A look at work function and density of states near the Fermi level in films that contain carbon

For 14 films that contain carbon, the work function and density of states near the Fermi level listed here come from calculations with PBE, carried out in CP2K. The geometry of each crystal came from an earlier relaxation with LDA, a method other than the one used for the values here.

| crystal | crystal structure | film | work function (eV) | DOS within 0.2 eV of the Fermi level (states/eV per atom) |
|---|---|---|---|---|
| Si3Ge2C(100) | I-4m2 | 7.2 Å | 4.8 | 0.2 |
| Si2GeC(11-20) | P3m1 | 5.1 Å | 4.7 | 0.2 |
| ZrHf2C3(001) | Immm | 19.5 Å | 3.5 | 0.3 |
| NbC(001) | rock salt | 13.3 Å | 3.8 | 0.3 |
| Hf3TiC4(11-20) | R-3m | 8.0 Å | 3.7 | 0.4 |
| TaNbC2(11-20) | R-3m | 6.3 Å | 4.2 | 0.4 |
| HfC(110) | rock salt | 8.1 Å | 3.6 | 0.4 |
| TaNb2CN2(010) | Immm | 8.8 Å | 3.4 | 0.5 |
| YTaC2(11-20) | R-3m | 4.9 Å | 3.5 | 0.5 |
| WMoC2S2(010) | Cm | 3.7 Å | 5.2 | 0.5 |
| TiTaNbC3(11-20) | P3m1 | 4.6 Å | 3.9 | 0.6 |
| VBC(11-20) | P-6m2 | 6.9 Å | 5.0 | 0.6 |
| Nb2CN(10-10) | R-3m | 4.5 Å | 4.2 | 0.6 |
| HfMoCN(11-20) | P3m1 | 4.4 Å | 3.7 | 0.7 |

- The work function and the density of states near the Fermi level show no clear connection in this table.
- The largest work function in the table belongs to WMoC2S2(010), at 5.2 eV, while TaNb2CN2(010) sits at the other end with 3.4 eV.
- The 4 crystals in the table that contain hafnium have a mean work function of 3.6 eV, compared with 4.3 eV for the rest.